## Distance to the site's neighbours and substitution energy of tantalum-doped crystals

Each row of the table is one of 12 tantalum-doped crystals. The columns hold distance to the site's neighbours and substitution energy. These were obtained from calculations with PBE in VASP 6.6.1.

| crystal | crystal structure | defect | mean distance to neighbours (Å) | substitution energy (eV) |
|---|---|---|---|---|
| WSi2 | I4/mmm | Ta-doped, cell of 27 atoms | 2.647 | -0.2 |
| TiNbCo4 | F-43m | Ta-doped, cell of 24 atoms | 2.799 | -0.2 |
| BaTiFe2O6 | R3 | Ta-doped, cell of 40 atoms | 2.020 | -0.1 |
| Zr2HfN3 | I4/mmm | Ta-doped, cell of 30 atoms | 2.276 | 1.8 |
| Zr2Rh3Mo | R-3m | Ta-doped, −1.5% biaxial strain in the (0001) plane, cell of 24 atoms | 3.071 | 1.0 |
| ZrHfN2 | P4/mmm | Ta-doped, cell of 32 atoms | 2.294 | 1.7 |
| KNbO3 | R3m | Ta-doped, cell of 35 atoms | 1.921 | -0.5 |
| Hf5Sb4 | P6_3/mcm | Ta-doped, cell of 36 atoms | 3.214 | 1.1 |
| HfNi3 | P6_3/mmc | Ta-doped, cell of 24 atoms | 2.620 | 0.7 |
| ZrHf3N4 | P4/mmm | Ta-doped, cell of 32 atoms | 2.245 | 1.7 |
| SiGe2Sn | P3m1 | Ta-doped, cell of 36 atoms | 2.529 | 2.2 |
| Sr2TiPbO6 | P4mm | Ta-doped, cell of 40 atoms | 1.840 | -0.2 |

In this table, the distance to the site's neighbours and the substitution energy show no clear relation. Of all crystals in the table, Ta-doped SiGe2Sn has the highest substitution energy, with 2.2 eV. Ta-doped KNbO3 has the lowest, with -0.5 eV.

All defects are treated as neutral. The defect energies assume that atoms are exchanged with the pure elements.